For 6 crystals that contain tellurium, the band gap, Poisson's ratio and transverse speed of sound were calculated with PBE, using GPAW, and are summarised in the table.

| crystal | band gap (eV) | Poisson's ratio | transverse speed of sound (km/s) |
|---|---|---|---|
| InTlTe2 (I4/mcm) | 0.5 | 0.2673 | 1.25 |
| CdPb2Te3 (P-3m1) | 0.2 | 0.3315 | 1.41 |
| MgHgTeSe (R3m) | 0.3 | 0.3509 | 1.50 |
| MgTe (P6_422) | 1.7 | 0.3485 | 1.78 |
| Ba4TeSe3 (Pm-3m) | 1.8 | 0.2506 | 2.03 |
| ZrSiTe (P4/nmm) | 0.0 | 0.1526 | 2.43 |

At the ends of the range of the band gap stand Ba4TeSe3 (1.8 eV) and ZrSiTe (0.0 eV). No consistent tendency linking the Poisson's ratio to the band gap is observed in the table. A similar Poisson's ratio does not imply a similar band gap: MgHgTeSe and MgTe, with 0.3509 and 0.3485, have a band gap of 0.3 eV and 1.7 eV, respectively.